Table of interlayer binding energy and band gap for sheets that contain sulfur

Calculated interlayer binding energy and band gap are given below for 9 sheets that contain sulfur. All values were obtained with PBE+D3(BJ) using VASP.

| crystal | form | binding energy of the two layers (J/m²) | band gap (eV) |
|---|---|---|---|
| AlInCdS4 | parallel, S over S | 0.173 | 0.91 |
| GaS | turned 180°, S over Ga | 0.286 | 2.10 |
| Bi2S3 | parallel, S over Bi | 0.312 | 0.86 |
| HfS2 | parallel, S over Hf | 0.338 | 1.05 |
| Sb2TeSeS | parallel, Te over Sb | 0.355 | 0.29 |
| ZrSeS | parallel, S over Zr | 0.355 | 0.42 |
| ZrS2 | parallel, S over a deeper S | 0.385 | 1.00 |
| NbSeS | parallel, Se over a hollow | 0.561 | 0.00 |
| ZnAl2S4 | parallel, S over Al | 0.745 | 0.00 |

In terms of interlayer binding energy, ZnAl2S4 comes top with 0.745 J/m² and AlInCdS4 bottom with 0.173 J/m². On the whole, the band gap tends to be smaller where the interlayer binding energy is higher. Compare HfS2 and AlInCdS4: the interlayer binding energy is higher for HfS2 (0.338 J/m² as opposed to 0.173 J/m²), yet the band gap of HfS2 is larger, at 1.05 eV against 0.91 eV. Likewise, ZrS2 has a higher interlayer binding energy than Bi2S3 (0.385 J/m² and 0.312 J/m² respectively), although its band gap, 1.00 eV, is larger than the 0.86 eV found for Bi2S3.